# Table of density and mean nearest-neighbour distance for crystals of space group Pm

This table covers 10 crystals of space group Pm. For each, it gives the density and mean nearest-neighbour distance. We calculated them with SevenNet-l3i5 in SevenNet 0.13.0.

| crystal | density (g/cm³) | mean nearest-neighbour distance (Å) |
|---|---|---|
| NbCo3Ru3Mo | 10.41 | 2.5671 |
| La2YAlO6 | 4.72 | 2.0531 |
| TaNbO5 | 5.87 | 1.9487 |
| NiPdIr2Si4 | 9.70 | 2.3927 |
| Mg2Ge5SnO8 | 4.89 | 1.9816 |
| MgZnO2 | 4.09 | 1.9942 |
| NiPt3Si2Ge2 | 11.50 | 2.4221 |
| Hf2Ti3Mo3N8 | 8.67 | 2.1062 |
| YSc6InN8 | 5.00 | 2.2442 |
| Co2CuAg2Ir7 | 17.07 | 2.5998 |

Crystals with a larger mean nearest-neighbour distance mostly have a higher density as well. La2YAlO6 and TaNbO5 go against this trend. La2YAlO6 has the larger mean nearest-neighbour distance of the two, 2.0531 Å against 1.9487 Å. Yet its density is lower: 4.72 g/cm³ against 5.87 g/cm³. The density ranges from 4.09 g/cm³ for MgZnO2 to 17.07 g/cm³ for Co2CuAg2Ir7. The 4 crystals that contain oxygen have a mean density of 4.89 g/cm³. The others have a mean of 10.39 g/cm³.